# Density, formation energy and minimum optical phonon frequency across crystals of space group P6/mmm

The table below lists the density, formation energy and minimum optical phonon frequency of 9 crystals of space group P6/mmm, calculated with PET-OMat-S in UPET 0.3.1.

<table>
<tr><th>crystal</th><th>density (g/cm³)</th><th>formation energy (eV/atom)</th><th>min. optical phonon at Γ (cm⁻¹)</th></tr>
<tr><td>Ru6MoSi6</td><td>7.8</td><td>-0.23</td><td>-162</td></tr>
<tr><td>YIn2Ru3</td><td>8.8</td><td>0.08</td><td>-103</td></tr>
<tr><td>CaHfNi10</td><td>8.5</td><td>-0.19</td><td>57</td></tr>
<tr><td>ZrAg3B2</td><td>8.2</td><td>0.56</td><td>59</td></tr>
<tr><td>CeYCo6B4</td><td>7.9</td><td>-0.49</td><td>94</td></tr>
<tr><td>SrNi5</td><td>7.3</td><td>-0.02</td><td>97</td></tr>
<tr><td>LaSi2</td><td>5.0</td><td>-0.65</td><td>100</td></tr>
<tr><td>ScCo3B2</td><td>6.6</td><td>-0.54</td><td>154</td></tr>
<tr><td>MoB2</td><td>7.4</td><td>-0.30</td><td>291</td></tr>
</table>

On the whole, crystals with a higher minimum optical phonon frequency tend to have a lower density, although the trend is not without exceptions. Looking closely, CaHfNi10 and Ru6MoSi6 do not fit the pattern. The minimum optical phonon frequency is 57 cm⁻¹ for CaHfNi10 and -162 cm⁻¹ for Ru6MoSi6, while the density is 8.5 g/cm³ for CaHfNi10 and 7.8 g/cm³ for Ru6MoSi6, so the density of CaHfNi10 is higher.

The crystals MoB2 and LaSi2 also go against the tendency. With 291 cm⁻¹ against 100 cm⁻¹, MoB2 has the higher minimum optical phonon frequency of the two, but its density (7.4 g/cm³) is higher than the 5.0 g/cm³ of LaSi2. Of the crystals in the table, YIn2Ru3 has the highest density, 8.8 g/cm³, and LaSi2 the lowest, 5.0 g/cm³. As we read down the table of phonon frequencies, we should keep in mind that a negative value denotes an imaginary frequency, and that this signals an unstable structure in the form considered.